Band gap, density of states near the Fermi level, volume per atom and formation energy across crystals that contain fluorine

So what we're looking at is band gap, density of states near the Fermi level, volume per atom and formation energy for 8 crystals that contain fluorine, all calculated with PBEsol in VASP. Measured band gaps are usually larger than those calculated with PBEsol.

| crystal | structure | band gap (eV) | DOS within 0.2 eV of the Fermi level (states/eV per atom) | volume per atom (Å³) | formation energy (eV/atom) |
|---|---|---|---|---|---|
| RbHgCO3F | P-6m2 | 0.0 | 0.3 | 15.2 | −1.492 |
| MnCrF4 | Cmmm | 0.0 | 0.4 | 12.5 | −2.177 |
| SnBiF | P-6m2 | 0.0 | 0.5 | 21.4 | −0.797 |
| Rb2LiMnF6 | Fm-3m | 0.0 | 0.5 | 13.6 | −2.726 |
| GaH2F | P4/mmm | 0.0 | 0.1 | 11.4 | −0.697 |
| Cs2MnAgF6 | Fm-3m | 0.0 | 0.2 | 16.6 | −2.343 |
| LiPtF6 | R-3 | 0.0 | 1.0 | 12.2 | −1.716 |
| NbSbF | R3m | 0.0 | 0.4 | 19.9 | −1.059 |

The volume per atom spans from 11.4 Å³ for GaH2F up to 21.4 Å³ for SnBiF. Knowing the density of states near the Fermi level of a crystal in this table doesn't really tell you much about its volume per atom.